# Table of mean nearest-neighbour distance, effective electron mass and minimum direct gap: crystals that contain germanium

The table lists the mean nearest-neighbour distance, effective electron mass and minimum direct gap of 11 crystals that contain germanium, calculated with PBEsol in VASP.

| crystal | structure | mean nearest-neighbour distance (Å) | electron mass (mₑ) | minimum direct gap (eV) |
|---|---|---|---|---|
| Sr2GeTe3 | P-3m1 | 3.18 | 0.2 | 0.937 |
| Hf2GeO6 | Immm | 2.11 | 0.5 | 1.103 |
| Ge2As2O | Cmc2_1 | 2.07 | 0.3 | 0.764 |
| Ge3Sn3N8 | Imm2 | 2.00 | 0.1 | 0.501 |
| Ge5SnN8 | R-3m | 1.94 | 0.2 | 1.320 |
| MgTiGeO5 | Amm2 | 1.88 | 1.0 | 2.911 |
| WGeO5 | Pm | 1.85 | 0.7 | 1.324 |
| CaGe2O5 | C2/c | 1.84 | 0.3 | 2.699 |
| Si3GeO8 | Cmmm | 1.78 | 0.4 | 3.851 |
| HfSi2Ge3N8 | C2 | 1.78 | 0.3 | 1.850 |
| GeSO3 | P2_1/m | 1.65 | 0.8 | 3.193 |

Where the minimum direct gap is larger, the mean nearest-neighbour distance is usually smaller. Sr2GeTe3 and Ge3Sn3N8 run against this tendency: Sr2GeTe3 has the larger minimum direct gap (0.937 eV against 0.501 eV), yet its mean nearest-neighbour distance is larger, 3.18 Å against 2.00 Å. MgTiGeO5 and HfSi2Ge3N8 form a further exception. The minimum direct gap of MgTiGeO5, 2.911 eV, is larger than the 1.850 eV of HfSi2Ge3N8, but its mean nearest-neighbour distance, 1.88 Å, is larger than the 1.78 Å of HfSi2Ge3N8. Sr2GeTe3 has the largest mean nearest-neighbour distance, 3.18 Å, while GeSO3 has the smallest, 1.65 Å.